This page collects calculated values of mean nearest-neighbour distance, surface energy and work function for 7 films that contain tantalum. All calculations were carried out in VASP 6.6.1 with PBEsol.

```
crystal         crystal structure   film  mean nearest-neighbour distance (Å)  surface energy (J/m²)  work function (eV)
TiTaAl3Co(010)               Amm2  3.8 Å                                2.478                    1.8                4.01
TiTaSi2(100)                 Immm  5.3 Å                                2.563                    2.2                4.20
TaNb2P3(010)                   Cc  7.0 Å                                2.440                    2.6                4.21
TaN(11-20)                WC type  5.9 Å                                2.103                    3.4                4.45
Ta2N3(001)                   Pnma  8.1 Å                                1.976                    2.9                4.53
TaWMo2(110)               Heusler  9.0 Å                                2.669                    3.2                4.68
Ti2TaW3(11-20)               P3m1  9.0 Å                                2.638                    2.7                4.71
```

Of all entries, Ti2TaW3(11-20) shows the largest work function (4.71 eV). At the other end stands TiTaAl3Co(010), with 4.01 eV. There is a general tendency for the work function to increase along with the surface energy, with some departures from it. A case that does not fit is the comparison of TaN(11-20) (surface energy 3.4 J/m², work function 4.45 eV) with Ti2TaW3(11-20) (surface energy 2.7 J/m², work function 4.71 eV), where the higher surface energy is accompanied by a smaller work function.